What you see in the table are the minimum direct gaps of 8 crystals of three elements, calculated with RPBE using Elk. We took the structures as relaxed with PBEsol and did not relax them again. Unlike the other columns, the mean atomic mass is fixed by the formula alone.

```
crystal	structure	mean atomic mass (u)	minimum direct gap (eV)
VCu3Te4	P-43m	94.00	0.926
VCu3Se4	P-43m	69.68	1.243
VCu3S4	P-43m	46.23	1.418
ZnPbS2	P-4m2	84.17	1.778
AlTlO2	Fd-3m	65.84	2.562
ZnBeS2	P-4m2	34.63	3.305
AlB3N4	P-43m	14.43	3.655
CsBrF6	R-3	40.85	4.111
```

The minimum direct gap spans from 0.926 eV for VCu3Te4 up to 4.111 eV for CsBrF6. In general, a higher mean atomic mass comes with a smaller minimum direct gap in this table, with some exceptions. One pair that breaks the pattern is ZnPbS2 and VCu3Se4. The mean atomic mass of ZnPbS2 is 84.17 u and that of VCu3Se4 is 69.68 u, yet the minimum direct gap of ZnPbS2, 1.778 eV, is larger than the 1.243 eV of VCu3Se4. A quick split helps here: the 3 crystals that contain vanadium come to 1.196 eV in mean minimum direct gap, the others to 3.082 eV.